### Calculated change in volume per atom and distance to the site's neighbours for point defects in crystals that contain palladium

Here you will find 8 point defects in crystals that contain palladium, each with its change in volume per atom and distance to the site's neighbours as calculated in VASP 6.6.1 at the PBEsol level.

```json
[
  {"crystal": "TiZn2Pd", "crystal structure": "P4/mmm", "defect": "25% In", "change in volume (%)": 6.10, "mean distance to neighbours (Å)": 2.8835},
  {"crystal": "SrZrPd2Sb2", "crystal structure": "R3m", "defect": "25% Au", "change in volume (%)": 2.76, "mean distance to neighbours (Å)": 2.8652},
  {"crystal": "HfPdSi", "crystal structure": "Pnma", "defect": "12.5% Sc", "change in volume (%)": 0.20, "mean distance to neighbours (Å)": 3.0248},
  {"crystal": "TiPdSi2", "crystal structure": "P2_1/m", "defect": "12.5% Nb", "change in volume (%)": 0.17, "mean distance to neighbours (Å)": 2.6432},
  {"crystal": "PdP2", "crystal structure": "C2/c", "defect": "12.5% Si", "change in volume (%)": 0.17, "mean distance to neighbours (Å)": 2.3014},
  {"crystal": "ScPdSb", "crystal structure": "Imm2", "defect": "Cu-doped, +0.75% biaxial strain in the (110) plane, cell of 24 atoms", "change in volume (%)": -0.43, "mean distance to neighbours (Å)": 2.7131},
  {"crystal": "Ag2PdO2", "crystal structure": "Immm", "defect": "12.5% N", "change in volume (%)": -0.67, "mean distance to neighbours (Å)": 2.0740},
  {"crystal": "Pd", "crystal structure": "fcc", "defect": "3.7% Cu", "change in volume (%)": -0.74, "mean distance to neighbours (Å)": 2.7067}
]
```

A larger change in volume per atom tends to come with a larger distance to the site's neighbours in this table. PdP2 with 12.5% Si and Pd with 3.7% Cu go against this: PdP2 with 12.5% Si has a change in volume per atom of 0.17 % and Pd with 3.7% Cu one of -0.74 %, but the distance to the site's neighbours is 2.3014 Å for PdP2 with 12.5% Si and 2.7067 Å for Pd with 3.7% Cu, so that of PdP2 with 12.5% Si is smaller. HfPdSi with 12.5% Sc has the largest distance to the site's neighbours in the table, at 3.0248 Å, and Ag2PdO2 with 12.5% N the smallest, at 2.0740 Å.